Net spin moment per atom and volume per atom computed for crystals that contain magnesium

For 8 crystals that contain magnesium, the net spin moment per atom and volume per atom were calculated with PBE+U in VASP 6.6.1 and collected in the table below. The column of mean atomic masses was obtained from the formulas, not from the calculations.

```
crystal	structure	mean atomic mass (u)	net moment per atom (μB)	volume per atom (Å³)
MgFeAg2F7	Ima2	39	0.00	13.85
RbMgFeF6	Imma	31	0.00	15.77
Cs2MgMnF6	R3m	46	0.00	17.40
Mg2Nb2Mn2O9	P-3c1	33	0.00	11.68
Mg3Mn3B4O12	R3	21	0.23	11.52
LiMgNiF6	P-31c	23	0.33	10.61
Mg4GaFeO7	P6_3/mmc	26	0.39	11.65
MgNi3Ir4O12	Im-3	58	0.40	10.78
```

For the 4 crystals that contain oxygen, the mean net spin moment per atom came to 0.26 μB. The remaining crystals averaged 0.08 μB. The table showed a tendency for crystals of larger net spin moment per atom to have a smaller volume per atom. Compared with Mg3Mn3B4O12, Mg4GaFeO7 had a larger net spin moment per atom, 0.39 μB against 0.23 μB, but a larger volume per atom, 11.65 Å³ against 11.52 Å³, contrary to the tendency. Whether every one of these crystals can be made was not shown by these calculations. Some of them exist only on paper.